Consider the following 11 crystals of space group P3m1. Their band gaps were calculated using VASP 6.6.1 at the TPSS level, and the results are given in the table. Before these calculations were made, each structure was relaxed using PBEsol. Unlike the other columns, the mean atomic mass needs no calculation beyond the formula itself.

| crystal | band gap (eV) | mean atomic mass (u) |
|---|---|---|
| Al2Ga2SiCO2 | 0.000 | 33.19 |
| Si7Sn5 | 0.000 | 65.85 |
| Ta2WMo2C5 | 0.000 | 79.77 |
| TaSiC2 | 0.000 | 58.26 |
| LaZnAgAs2 | 0.324 | 92.40 |
| Si2SnC3 | 0.623 | 35.15 |
| Ge2SnC3 | 1.157 | 50.00 |
| Al5GaAs6 | 1.359 | 54.51 |
| Al5GaP6 | 1.806 | 32.54 |
| GaAlN2 | 2.691 | 31.18 |
| Al5GaN6 | 3.430 | 24.06 |

Crystals with a higher mean atomic mass tend, on the whole, to have a smaller band gap. Compare Al5GaAs6 with Al2Ga2SiCO2. The mean atomic mass of Al5GaAs6 is higher (54.51 u against 33.19 u), while its band gap is larger (1.359 eV against 0.000 eV). Comparing LaZnAgAs2 with TaSiC2 gives another exception. Although LaZnAgAs2 has the higher mean atomic mass, at 92.40 u against 58.26 u, its band gap of 0.324 eV is larger than the 0.000 eV found for TaSiC2. The series Al5GaN6 3.430 eV, Al5GaP6 1.806 eV, Al5GaAs6 1.359 eV shows the band gap falling steadily as one element is replaced by the next one down its group.